Electron affinity, ionisation energy and minimum direct gap computed for a set of films that contain magnesium

Each of the 12 films that contain magnesium in the table was calculated with PBE0@PBE in GPAW, and the table gives the resulting electron affinity, ionisation energy and minimum direct gap. Structural relaxation was carried out in advance with r2SCAN, and the values were calculated for those structures.

```
crystal           crystal structure    film  electron affinity (eV)  ionisation energy (eV)  minimum direct gap (eV)
BaMgC2O6(11-20)                R-3m  10.1 Å                     1.6                    8.33                    6.782
MgGeO2(001)                    Pnma   5.0 Å                     2.3                    7.08                    5.348
MgBeSe2(11-20)                 P3m1   5.8 Å                     2.4                    6.87                    4.590
MgO(110)                  rock salt  10.4 Å                     1.9                    6.37                    4.448
Mg3Se2S(11-20)                 P3m1   6.2 Å                     2.6                    6.98                    4.421
Mg4PBr5(10-10)                P-62m   6.8 Å                     2.6                    6.75                    4.352
MgZnSe2(11-20)                 P3m1   8.3 Å                     3.0                    7.07                    4.086
MgCdSeS(11-20)                 P3m1   8.3 Å                     3.3                    7.04                    3.740
Mg5Te3Se2(100)                 C2/m   9.2 Å                     3.1                    6.07                    3.018
Mg3P2(111)                    Pn-3m   7.0 Å                     2.2                    4.99                    2.792
MgTe(110)                 rock salt   8.4 Å                     3.4                    5.69                    2.270
Mg3SnPb2Se6(010)               C2/m  12.4 Å                     3.0                    4.97                    2.008
```

In electron affinity, the table spans from BaMgC2O6(11-20), at 1.6 eV, up to MgTe(110), at 3.4 eV. As a rule, though not without exceptions, the electron affinity is smaller for crystals whose minimum direct gap is larger. The comparison of Mg3Se2S(11-20) with Mg3P2(111) runs against the tendency: the minimum direct gap of Mg3Se2S(11-20) is larger (4.421 eV against 2.792 eV), whereas its electron affinity is larger (2.6 eV against 2.2 eV). Among the 3 crystals that contain oxygen, the electron affinity averages 1.9 eV. For the remaining crystals, the average is 2.8 eV.